This table holds calculated values of the density and volume per atom for 15 crystals that contain ruthenium. All calculations used MACE-MPA-0 and were run in MACE.

```
crystal	structure	density (g/cm³)	volume per atom (Å³)
Ir5Ru	C2/m	20.548	14.31
PtRu2	I4/mmm	15.088	14.57
TiRu2W	Pmma	12.185	14.78
Ru3Mo	Fm-3m	11.192	14.81
Mn2Ru3	Immm	10.366	13.23
In3Ru2Pb	Fmmm	9.350	22.31
RuPbO3	I4/mcm	9.278	12.75
TiRuPb2O6	Pmm2	8.534	12.83
Ti3AlRu4	Im-3m	8.350	14.29
YRu2P2	I4/mmm	7.364	15.92
TiRuO3	R3c	6.265	10.44
RuGeSe4	Cmmm	5.875	23.06
NiRu3Si8	Pm-3m	5.486	14.80
CoPdRu2Si8	R-3m	5.485	14.94
Na2RuO3	C2/m	4.599	11.74
```

Ir5Ru has the highest density in the table, 20.548 g/cm³, and Na2RuO3 the lowest, 4.599 g/cm³. No clear tendency links the density to the volume per atom in this table.

To get the density, divide the mean atomic mass in u by the volume per atom in Å³, then multiply by 1.6605 to convert to g/cm³. With 9.350 g/cm³ and 9.278 g/cm³, In3Ru2Pb and RuPbO3 are nearly equal in density, yet the volume per atom is 22.31 Å³ for In3Ru2Pb and 12.75 Å³ for RuPbO3.